# Results for crystals of space group R3m that contain selenium: formation energy, density and volume per atom

For 7 crystals of space group R3m that contain selenium, the formation energy, density and volume per atom were calculated with PET-OMAD-S. The calculations were performed with UPET, and the results are collected in the table.

| crystal | formation energy (eV/atom) | density (g/cm³) | volume per atom (Å³) |
|---|---|---|---|
| MgHg4Te4Se | −0.274 | 7.084 | 33.2 |
| ZnCd3Te3Se | −0.420 | 5.781 | 31.0 |
| Mg2Zn3Te3Se2 | −0.679 | 4.760 | 27.4 |
| Ge4SnTe2Se3 | −0.214 | 6.114 | 24.5 |
| Zn3HgSe4 | −0.534 | 6.197 | 23.9 |
| Zn4CdSe5 | −0.637 | 5.440 | 23.5 |
| AgAsSe2 | −0.051 | 6.759 | 20.9 |

The formation energies and densities in the table are broadly correlated: crystals with a higher formation energy mostly show a higher density. Counter to this tendency, the density of ZnCd3Te3Se (5.781 g/cm³) is lower than that of Zn3HgSe4 (6.197 g/cm³), even though the formation energy of ZnCd3Te3Se is higher (−0.420 eV/atom vs −0.534 eV/atom).